The table below covers 15 point defects in crystals that contain nitrogen. For each one it gives the distance to the site's neighbours and maximum gap near the Fermi level as I computed them with PBE in VASP.

```
crystal	crystal structure	defect	mean distance to neighbours (Å)	max. gap near the Fermi level (eV)
BN	–	Ge-doped, sheet, cell of 32 atoms	1.826	2.93
GaAlN2	P-4m2	12.5% Ge	1.914	2.52
Al2GaN3	P6_3mc	4.17% C	1.967	2.47
Si3Ge3N8	Pm	6.25% C	1.840	1.89
AlN	P6_3/mmc	Er-doped, cell of 32 atoms	2.176	1.71
HfSi2N4	Cc	O-doped, cell of 28 atoms	1.804	1.66
GaN	wurtzite	C-doped, cell of 36 atoms	1.972	1.59
InAlN2	R-3m	O-doped, cell of 28 atoms	2.276	1.30
SiGeSn4N8	Pm	25% Al	1.903	1.08
ScInN2	P-3m1	Sn-doped, cell of 36 atoms	2.254	0.69
Sc4InN5	R-3m	6.67% O	2.311	0.65
Hf3N4	I-43d	Si-doped, cell of 28 atoms	2.531	0.35
Sc3GaN4	R-3m	Hg-doped, cell of 32 atoms	2.344	0.34
RbScCdN2	P-4m2	16.7% Ti	2.020	0.31
NbN	I4_1md	S-doped, cell of 36 atoms	2.361	0.27
```

As a rough trend, the entries with a larger maximum gap near the Fermi level have a smaller distance to the site's neighbours. I'd point to GaAlN2 with 12.5% Ge and O-doped HfSi2N4 as one exception. The maximum gap near the Fermi level is 2.52 eV for GaAlN2 with 12.5% Ge and 1.66 eV for O-doped HfSi2N4, while the distance to the site's neighbours is 1.914 Å for GaAlN2 with 12.5% Ge and 1.804 Å for O-doped HfSi2N4, so the distance to the site's neighbours of GaAlN2 with 12.5% Ge is larger despite its larger maximum gap near the Fermi level. Er-doped AlN and SiGeSn4N8 with 25% Al break the trend as well. Er-doped AlN has the larger maximum gap near the Fermi level of the two (1.71 eV vs. 1.08 eV), but its distance to the site's neighbours of 2.176 Å is larger than the 1.903 Å I get for SiGeSn4N8 with 25% Al. The 3 crystals that contain silicon have a mean distance to the site's neighbours of 1.849 Å, the others one of 2.163 Å.